The table below lists the band gaps of 13 crystals that contain germanium, calculated with G0W0@PBE in VASP 6.6.1. Structural relaxation preceded the calculations and was done with PBE. No calculation is needed for the mean atomic mass, which is determined by the formula.

| crystal | structure | band gap (eV) | mean atomic mass (u) |
|---|---|---|---|
| GePN3 | Amm2 | 2.03 | 29.1 |
| TiGeO3 | Amm2 | 3.72 | 33.7 |
| Sr2TiGeO6 | Fm-3m | 4.41 | 39.2 |
| Hf3GeO8 | P-43m | 5.92 | 61.3 |
| SiGe | P2_1/m | 0.94 | 50.4 |
| Si5Ge3 | P3m1 | 0.67 | 44.8 |
| Zr2SiGeO8 | I-4 | 5.82 | 34.3 |
| Si7Ge | Pmm2 | 1.01 | 33.7 |
| SiGe | Pmna | 0.89 | 50.4 |
| TiGeO4 | Pmmm | 2.84 | 30.7 |
| SiGeS4 | I-4 | 3.87 | 38.2 |
| SrMoGeO6 | P312 | 3.46 | 39.1 |
| ZrGeO4 | Pmn2_1 | 3.37 | 38.0 |

- Of all entries, Hf3GeO8 has the largest band gap (5.92 eV) and Si5Ge3 the smallest (0.67 eV).
- The mean atomic mass and the band gap show no clear relation in this table.
- With almost equal mean atomic mass, 34.3 u for Zr2SiGeO8 and 33.7 u for Si7Ge, the two differ clearly in band gap: 5.82 eV against 1.01 eV.

Not all of these crystals need to be makeable, and calculations of this kind do not settle the question. Some exist only on paper.